Crystals with the rock-salt structure: volume per atom and density

This table gives calculated values of volume per atom and density for 11 crystals with the rock-salt structure. The calculations were done with SevenNet-l3i5+D3(BJ) in SevenNet 0.13.0. The mean atomic mass is included for comparison. It follows from the formula rather than from the calculations.

| crystal | mean atomic mass (u) | volume per atom (Å³) | density (g/cm³) |
|---|---|---|---|
| SrS | 59.84 | 26.9 | 3.70 |
| BaO | 76.66 | 21.6 | 5.90 |
| CaSe | 59.52 | 25.4 | 3.89 |
| SrO | 51.81 | 17.2 | 5.01 |
| ZnO | 40.69 | 10.0 | 6.78 |
| CdS | 72.23 | 20.0 | 5.99 |
| CaS | 36.07 | 22.4 | 2.67 |
| RbBr | 82.69 | 40.7 | 3.37 |
| CsF | 75.95 | 27.7 | 4.55 |
| NaF | 20.99 | 12.4 | 2.82 |
| BaS | 84.70 | 32.6 | 4.32 |

Broadly speaking, where the volume per atom is larger, the mean atomic mass is higher as well. Compare SrS with BaO. Although SrS has the larger volume per atom of the two (26.9 Å³ and 21.6 Å³), its mean atomic mass of 59.84 u is lower than the 76.66 u of BaO. Only one element differs along the series CaS 22.4 Å³, SrS 26.9 Å³, BaS 32.6 Å³, each time taking the next element down the same group, and each step brings a rise in the volume per atom. Splitting the table in two is useful here: the 3 crystals that contain oxygen average 16.3 Å³ in volume per atom, and the others average 26.0 Å³. The volume per atom ranges from 10.0 Å³ for ZnO up to 40.7 Å³ for RbBr.